For 8 crystals that contain tellurium, the volume per atom and density shown below come from calculations with PBE, run in VASP 6.6.1. No calculation was needed for the mean atomic mass, which the formula determines.

```
crystal,structure,volume per atom (Å³),mean atomic mass (u),density (g/cm³)
Cs4ErTe,P6mm,75.66,137.8,3.02
TeI6,Pm-3m,42.34,127.0,4.98
GeSn3Te4,Pm,32.27,117.4,6.04
Nb2MoTe6,P1,28.38,116.4,6.81
GaSbTeSe2,P-6m2,47.04,95.4,3.37
Te2O,P6/mmm,21.75,90.4,6.90
ZnBe2Te3,P3m1,24.93,77.7,5.18
Be3TeSe2,P4mm,24.35,52.1,3.55
```

Cs4ErTe tops the list for volume per atom with 75.66 Å³, while Te2O comes last with 21.75 Å³. By and large, the higher the mean atomic mass, the larger the volume per atom. GeSn3Te4 and GaSbTeSe2 go against this tendency. GeSn3Te4 has the higher mean atomic mass (117.4 u against 95.4 u), yet its volume per atom is smaller than that of GaSbTeSe2: 32.27 Å³ compared with 47.04 Å³.